The table lists the volume per atom and effective electron mass of 11 crystals that contain lanthanum, calculated with PBE in the unnamed code.

| crystal | structure | volume per atom (Å³) | electron mass (mₑ) |
|---|---|---|---|
| LaY2ScO6 | P3m1 | 13.84 | 1.436 |
| La2Si3N4O3 | P-42_1m | 13.19 | 1.196 |
| La4Zr3HfO14 | R-3m | 14.52 | 1.075 |
| BaLiLaTeO6 | F-43m | 13.14 | 1.016 |
| LaTa2AlS8 | Cm | 24.15 | 0.846 |
| KLaZr2O6 | Pmm2 | 14.52 | 0.845 |
| La2ScAlO6 | P4/mmm | 12.31 | 0.678 |
| LaGaB2O6 | R3 | 12.04 | 0.661 |
| La3YAl4O12 | Im-3m | 10.87 | 0.560 |
| LaGa2BiO6 | P-3m1 | 14.23 | 0.539 |
| LaLu2BiO6 | P-3m1 | 16.29 | 0.530 |

No clear connection between the effective electron mass and the volume per atom can be seen here. In the table, LaTa2AlS8 has the largest volume per atom, at 24.15 Å³, and La3YAl4O12 has the smallest volume per atom, at 10.87 Å³.